**Selected point defects in crystals that contain nickel and their calculated density of states near the Fermi level, maximum atomic spin moment and maximum shift of a host atom**

Calculations with PBE in VASP provided the density of states near the Fermi level, maximum atomic spin moment and maximum shift of a host atom of the 9 point defects in crystals that contain nickel collected in the following table.

| crystal | crystal structure | defect | DOS within 0.4 eV of the Fermi level (states/eV per atom) | max. spin moment of an atom (μB) | max. shift of a host atom (Å) |
|---|---|---|---|---|---|
| Al5Co4Ni | P4/m | Co vacancy, cell of 29 atoms | 0.504 | 0.125 | 0.092 |
| Al3Co2Ni | P-3m1 | Co-on-Al antisite (next to 6 Co and 2 Ni), cell of 36 atoms | 0.605 | 1.607 | 0.031 |
| FeNi3 | Cu3Au type | Fe vacancy, cell of 31 atoms | 0.889 | 2.904 | 0.019 |
| Fe2Ni3Pt3 | P-4m2 | Fe vacancy (next to 4 Ni and 8 Pt), cell of 31 atoms | 0.916 | 3.159 | 0.033 |
| CoNiSi | half-Heusler | Si-on-Co antisite, cell of 24 atoms | 1.147 | 1.121 | 0.088 |
| Fe6NiPt | Fm-3m | Fe-on-Pt antisite, cell of 32 atoms | 1.152 | 2.649 | 0.037 |
| Ni2Pd | CdI2 type | Pd-on-Ni antisite, cell of 27 atoms | 1.469 | 0.784 | 0.084 |
| NiPd | R-3m | Ni-on-Pd antisite, cell of 32 atoms | 1.504 | 0.818 | 0.055 |
| Ni | I4/mmm | Ni interstitial, +1.5% biaxial strain in the (001) plane, cell of 28 atoms | 1.532 | 0.679 | 0.352 |

As a rule, though with some deviations, the crystals whose maximum atomic spin moment is larger are those whose maximum shift of a host atom is smaller. The Fe vacancy in Fe2Ni3Pt3 and the Co-on-Al antisite in Al3Co2Ni do not follow the tendency. The maximum atomic spin moment is 3.159 μB for the Fe vacancy in Fe2Ni3Pt3 and 1.607 μB for the Co-on-Al antisite in Al3Co2Ni, so larger for the Fe vacancy in Fe2Ni3Pt3, while the maximum shift of a host atom of the Fe vacancy in Fe2Ni3Pt3 (0.033 Å) is larger than that of the Co-on-Al antisite in Al3Co2Ni (0.031 Å).